## Densities for a set of crystals of space group Cmc2_1

We calculated the densities of 12 crystals of space group Cmc2_1 with PET-MAD-S 1.6. The calculations used UPET. The table gives the results. The mean atomic mass is not a calculated result. It follows from the formula.

| crystal | density (g/cm³) | mean atomic mass (u) |
|---|---|---|
| TiAl2O5 | 3.71 | 22.7 |
| Mg2AsN3 | 3.82 | 27.6 |
| LaTaO4 | 7.80 | 64.0 |
| MoP2 | 5.90 | 52.6 |
| Ga2InP3 | 4.37 | 57.9 |
| YAl2N3 | 4.11 | 30.8 |
| InB2N3 | 6.05 | 29.7 |
| AlIn2N3 | 6.08 | 49.8 |
| Zr2NiPtSi4 | 7.21 | 68.6 |
| Hf2N2O | 6.54 | 80.2 |
| CuSi2N3 | 4.29 | 27.0 |
| Rb2PbO3 | 5.75 | 71.0 |

Crystals with a higher density tend to have a higher mean atomic mass. InB2N3 and Ga2InP3 go against this trend. The density of InB2N3 is higher (6.05 g/cm³ against 4.37 g/cm³). Yet its mean atomic mass is lower: 29.7 u against 57.9 u. More space per atom makes Ga2InP3 less dense than InB2N3. The volume per atom is 21.976 Å³ for Ga2InP3 and 8.161 Å³ for InB2N3. This more than offsets the heavier atoms of Ga2InP3. With similar densities of 4.37 g/cm³ and 4.29 g/cm³, Ga2InP3 and CuSi2N3 still differ in mean atomic mass, at 57.9 u and 27.0 u.